A table of outward shift of the neighbours, maximum shift of a host atom and defect formation energy for point defects in crystals that contain tungsten

The table below lists 11 point defects in crystals that contain tungsten with their outward shift of the neighbours, maximum shift of a host atom and defect formation energy, all of them calculated with PET-OMat-S in UPET 0.3.1.

\begin{tabular}{lrrrrr}
\hline
crystal & crystal structure & defect & mean outward shift of neighbours (Å) & max. shift of a host atom (Å) & defect formation energy (eV) \\
\hline
TaCo6W & P-6m2 & Ta-on-Co antisite (site 2 of 2), cell of 24 atoms & 0.1 & 0.19 & 1.528 \\
ZrWC & P3m1 & W vacancy, cell of 26 atoms & 0.1 & 0.13 & 3.450 \\
Ta2WMoP4 & Cm & P vacancy (next to 1 Mo, 2 Ta and 3 W), cell of 23 atoms & 0.0 & 0.09 & 3.410 \\
Zr3W2Si3 & P6\_3/mcm & Zr-on-W antisite, cell of 32 atoms & 0.0 & 0.07 & -0.596 \\
Nb3WSi8 & Immm & Nb vacancy (site 1 of 2), cell of 35 atoms & 0.0 & 0.06 & 4.375 \\
HfTiW4 & F-43m & Hf-on-W antisite, cell of 24 atoms & 0.0 & 0.05 & 0.973 \\
W3Mo & P2/m & W vacancy (site 2 of 2), cell of 31 atoms & 0.0 & 0.03 & 3.232 \\
ZrW2 & cubic Laves & W-on-Zr antisite, cell of 24 atoms & 0.0 & 0.03 & 1.140 \\
W2Si3Ge & Cmmm & Ge-on-Si antisite (next to 1 Ge, 4 Si and 5 W), cell of 24 atoms & 0.0 & 0.03 & 0.677 \\
TaWMo2N4 & P2/m & W-on-Mo antisite (site 1 of 2), cell of 32 atoms & 0.0 & 0.01 & 0.457 \\
NbW2CN2 & P3m1 & C-on-N antisite (next to 3 Nb and 3 W), cell of 24 atoms & 0.0 & 0.01 & 0.533 \\
\hline
\end{tabular}

The outward shift of the neighbours and the maximum shift of a host atom go the same way on the whole, in that the larger the one, the larger the other, as a rule rather than without fail.

The energies are for atoms exchanged with the pure elements, and the defects are neutral.